# Calculated lattice parameter b and lattice parameter c for crystals of space group Ima2 that contain antimony

Calculated lattice parameter b and lattice parameter c for 6 crystals of space group Ima2 that contain antimony are tabulated here. Method: SevenNet-0, program: SevenNet. Mean atomic mass comes from the formula alone, not from the calculations.

| crystal | b (Å) | mean atomic mass (u) | c (Å) |
|---|---|---|---|
| GaInSb2 | 9.10 | 107.0 | 12.8559 |
| Al3InSbAs3 | 8.40 | 67.8 | 11.9631 |
| Al2SbAs | 8.47 | 62.7 | 11.9055 |
| Al3GaSbAs3 | 8.27 | 62.1 | 11.7475 |
| Al2SbP | 8.31 | 51.7 | 11.5889 |
| Al3BSbAs3 | 7.98 | 54.8 | 11.2785 |

Crystals with a higher mean atomic mass mostly have a larger lattice parameter c. Not every pair follows this. For Al3BSbAs3 the mean atomic mass is 54.8 u, for Al2SbP it is 51.7 u, yet the lattice parameter c of Al3BSbAs3, at 11.2785 Å, is smaller than the 11.5889 Å of Al2SbP. The lattice parameter c is largest for GaInSb2 and smallest for Al3BSbAs3, at 12.8559 Å and 11.2785 Å.